## Calculated Poisson's ratio, heat capacity at 300 K and bulk modulus of crystals that contain scandium

The following table holds calculated Poisson's ratio, heat capacity at 300 K and bulk modulus for 14 crystals that contain scandium. The calculations used PBEsol and were run in VASP 6.6.1.

```
crystal    structure  Poisson's ratio  isobaric heat capacity at 300 K (J/(K·mol of atoms))  bulk modulus (GPa)
ScHfB4          Pmmm           0.1236                                                  16.1               233.0
Sc4CuRu3       Im-3m           0.3172                                                  24.1               142.8
Sc2ZrB6         R-3m           0.1212                                                  16.2               217.2
LaSc3As4       Pm-3m           0.2489                                                  24.0                81.2
ScRh3     Cu3Au type           0.3084                                                  24.6               212.9
YScS2         P4/mmm           0.2892                                                  23.5               105.0
ScCuS2          P3m1           0.3159                                                  22.9                96.8
Sc4Ag3Rh       Im-3m           0.3367                                                  25.2               105.6
Y3ScB8        P6/mmm           0.1442                                                  17.8               177.6
ScInN2           R3m           0.3539                                                  19.2               141.5
ScHf3B8       P6/mmm           0.1208                                                  16.0               249.9
ScAg4           I4/m           0.3270                                                  25.0               112.6
ScAl3N4           Cm           0.3049                                                  16.4               180.7
ScGaCu2      Heusler           0.3385                                                  24.6               119.7
```

Of the crystals in the table, Sc4Ag3Rh has the highest heat capacity at 300 K, 25.2 J/(K·mol of atoms), and ScHf3B8 the lowest heat capacity at 300 K, 16.0 J/(K·mol of atoms). Crystals with a higher Poisson's ratio tend to have a higher heat capacity at 300 K as well, though not without exception. ScInN2 and ScRh3 depart from this pattern. The Poisson's ratio is higher for ScInN2 (0.3539) than for ScRh3 (0.3084), yet the heat capacity at 300 K of ScInN2, at 19.2 J/(K·mol of atoms), is lower than the 24.6 J/(K·mol of atoms) found for ScRh3.